The table below lists the effective electron mass and effective hole mass of 12 crystals of space group Cm, calculated with PBE in CP2K. The crystal structures were relaxed with PBEsol before these calculations. Mean atomic masses were obtained from the formulas, not from the calculations.

\begin{tabular}{lrrr}
\hline
crystal & mean atomic mass (u) & electron mass (mₑ) & hole mass (mₑ) \\
\hline
AlGaIn2Se6 & 80.0 & 0.252 & 0.575 \\
Ga3AlAs4 & 67.0 & 0.048 & 0.126 \\
AlGa5As2P4 & 54.1 & 0.129 & 0.195 \\
GaInN2 & 53.1 & 0.070 & 0.190 \\
Al2Ga2Se3S3 & 52.7 & 0.182 & 0.829 \\
GaInO3 & 46.5 & 0.182 & 1.960 \\
ZrHfGe2O8 & 45.2 & 0.552 & 2.368 \\
YSc3Al2N6 & 30.1 & 0.663 & 0.664 \\
AlB5As2P4 & 29.6 & 0.309 & 0.256 \\
Al3InO6 & 29.2 & 0.357 & 2.843 \\
GaAl3N4 & 25.8 & 0.277 & 0.664 \\
Sc3AlO6 & 25.8 & 1.620 & 2.362 \\
\hline
\end{tabular}

Crystals with a larger effective hole mass mostly have a larger effective electron mass as well. This does not hold for Al2Ga2Se3S3 and AlB5As2P4. The effective hole mass of Al2Ga2Se3S3 is larger (0.829 mₑ against 0.256 mₑ), while its effective electron mass is smaller (0.182 mₑ against 0.309 mₑ). Taking only the 4 crystals that contain oxygen, the mean effective hole mass comes to 2.383 mₑ. The remaining crystals give 0.437 mₑ.